## Crystals of three elements: mean nearest-neighbour distance, density, degree of spin polarisation near the Fermi level and maximum atomic spin moment

For 9 crystals of three elements I computed the mean nearest-neighbour distance, density, degree of spin polarisation near the Fermi level and maximum atomic spin moment with PBEsol in VASP, and the results are collected in the table below.

| crystal | structure | mean nearest-neighbour distance (Å) | density (g/cm³) | degree of spin polarisation (%) | max. spin moment of an atom (μB) |
|---|---|---|---|---|---|
| Na2CuO2 | P-3m1 | 2.19 | 4.007 | 97.1 | 0.5 |
| Mn2SiB | Pmn2_1 | 2.13 | 6.167 | 51.0 | 1.8 |
| CeVO3 | cubic perovskite | 2.06 | 7.170 | 71.7 | 1.0 |
| Cr3Ga2Fe3 | Amm2 | 2.43 | 8.244 | 27.4 | 1.8 |
| In4CoCu3 | P3m1 | 2.65 | 8.295 | 44.9 | 1.3 |
| FeNiSb | P-62m | 2.50 | 9.001 | 59.5 | 2.2 |
| Mn3Zn4Re | P4/mmm | 2.56 | 9.655 | 25.3 | 3.1 |
| CoPtMo2 | P3m1 | 2.60 | 13.140 | 7.5 | 0.7 |
| TiPt4Mo | F-43m | 2.71 | 16.033 | 9.6 | 0.7 |

TiPt4Mo has the highest density in the table at 16.033 g/cm³, while Na2CuO2 has the lowest at 4.007 g/cm³. Crystals with a higher degree of spin polarisation near the Fermi level tend to have a lower density, though the trend is not strict. The trend breaks for FeNiSb relative to Cr3Ga2Fe3, where a higher degree of spin polarisation near the Fermi level (59.5 % rather than 27.4 %) comes with a density that is higher, namely 9.001 g/cm³ rather than 8.244 g/cm³.